Listed below are 8 crystals that contain boron together with their density of states near the Fermi level, mean nearest-neighbour distance and density, each obtained from an LDA calculation in VASP.

```
crystal  structure  DOS within 0.2 eV of the Fermi level (states/eV per atom)  mean nearest-neighbour distance (Å)  density (g/cm³)
B2AsN        P-3m1                                                       0.10                               1.6903              4.0
InBP2          R3m                                                       0.10                               2.1058              4.4
LaB6         Pm-3m                                                       0.13                               1.8362              4.9
Ru2B3     P6_3/mmc                                                       0.20                               2.0355              8.5
Pd2BC2      I4/mmm                                                       0.35                               1.7059              8.3
IrB2      P6_3/mmc                                                       0.39                               2.0173             12.7
W2B         I4/mcm                                                       0.58                               2.3652             17.4
HfB           Cmcm                                                       0.60                               2.1780             12.7
```

The highest density in the table belongs to W2B (17.4 g/cm³). The lowest density belongs to B2AsN (4.0 g/cm³). As a rule, though not without exceptions, the crystals with a higher density of states near the Fermi level are also those with a higher density. One departure from the trend involves Pd2BC2 and Ru2B3. The density of states near the Fermi level is 0.35 states/eV per atom for Pd2BC2 and 0.20 states/eV per atom for Ru2B3, whereas the density is 8.3 g/cm³ and 8.5 g/cm³ respectively, so the density of Pd2BC2 is lower despite its higher density of states near the Fermi level. Volumes from LDA tend to be a little smaller than measured ones, which makes the densities slightly high.